### Table of longitudinal speed of sound and mean nearest-neighbour distance for crystals of space group R-3m

The longitudinal speed of sound and mean nearest-neighbour distance shown here for 9 crystals of space group R-3m are calculated values. MACE was used, with MACE-MPA-0 as the method.

| crystal | longitudinal speed of sound (km/s) | mean nearest-neighbour distance (Å) |
|---|---|---|
| AlInBi2 | 2.680 | 3.016 |
| MgAg | 3.853 | 2.919 |
| Zr3Hf2Se10 | 4.457 | 2.711 |
| Ta2Al3Co | 5.812 | 2.589 |
| TiTaGe2 | 4.990 | 2.575 |
| Co2NiRh | 6.015 | 2.528 |
| LaNd3Zr4O14 | 6.771 | 2.180 |
| Zr2Hf2GeO10 | 6.657 | 2.141 |
| Zn2HgO3 | 4.476 | 2.083 |

When the crystals are compared by longitudinal speed of sound, those with the higher values are mostly found to have a smaller mean nearest-neighbour distance. Co2NiRh and Zn2HgO3 go against this. Although the longitudinal speed of sound of Co2NiRh (6.015 km/s) is higher than that of Zn2HgO3 (4.476 km/s), a larger mean nearest-neighbour distance is obtained for Co2NiRh: 2.528 Å against 2.083 Å. Of all crystals in the table, Zn2HgO3 has the smallest mean nearest-neighbour distance (2.083 Å) and AlInBi2 the largest (3.016 Å).